This table covers 17 films with (001) faces. For each, it gives the electron affinity, minimum direct gap and ionisation energy, calculated with HSE06@PBE in GPAW. All geometries had been optimized with PBEsol before this work.

\begin{tabular}{lrrrrr}
\hline
crystal & crystal structure & film & electron affinity (eV) & minimum direct gap (eV) & ionisation energy (eV) \\
\hline
SiO2(001) & P4\_12\_12 & 8.8 Å & 3.9 & 5.60 & 9.5 \\
GeO2(001) & P4\_12\_12 & 5.4 Å & 5.6 & 3.81 & 9.5 \\
ZnSnO3(001) & C2/m & 17.6 Å & 6.1 & 3.00 & 9.1 \\
Ca3Mg2Cl10(001) & – & 10 Å, Mg at the surface & 2.1 & 6.42 & 8.5 \\
AlHO2(001) & Pa-3 & 7.1 Å & 2.4 & 5.78 & 8.2 \\
LaNbO4(001) & I4\_1/a & 8.6 Å & 2.0 & 5.99 & 8.0 \\
MgGeO3(001) & C2/m & 18.7 Å & 3.4 & 4.42 & 7.8 \\
LiAlO2(001) & P4\_12\_12 & 4.7 Å & 2.2 & 5.12 & 7.4 \\
CsSrBr3(001) & Pnma & 8.1 Å & 1.9 & 5.30 & 7.2 \\
KI(001) & rock salt & 14.0 Å & 1.4 & 4.94 & 6.4 \\
MgS(001) & rock salt & 15.5 Å & 2.2 & 4.20 & 6.1 \\
CsI(001) & rock salt & 11.5 Å & 1.3 & 4.86 & 6.1 \\
ZnP2(001) & P4\_12\_12 & 9.2 Å & 3.4 & 2.43 & 5.5 \\
RuP4(001) & P-1 & 18.6 Å & 4.4 & 1.18 & 5.5 \\
Ta3N5(001) & Cmcm & 10.2 Å & 3.0 & 2.58 & 5.4 \\
PbTe(001) & rock salt & 12.9 Å & 3.3 & 1.42 & 4.8 \\
RbAuTe(001) & Pmma & 21.6 Å & 2.5 & 1.35 & 3.8 \\
\hline
\end{tabular}

A trend links the two properties. When the minimum direct gap is larger, the ionisation energy is usually higher as well. An exception is CsSrBr3(001). Its minimum direct gap of 5.30 eV is larger than the 3.81 eV of GeO2(001). Its ionisation energy of 7.2 eV is lower than the 9.5 eV of GeO2(001). LiAlO2(001) and ZnSnO3(001) form another counterexample. The minimum direct gap of LiAlO2(001) is larger (5.12 eV against 3.00 eV), while its ionisation energy is lower (7.4 eV against 9.1 eV).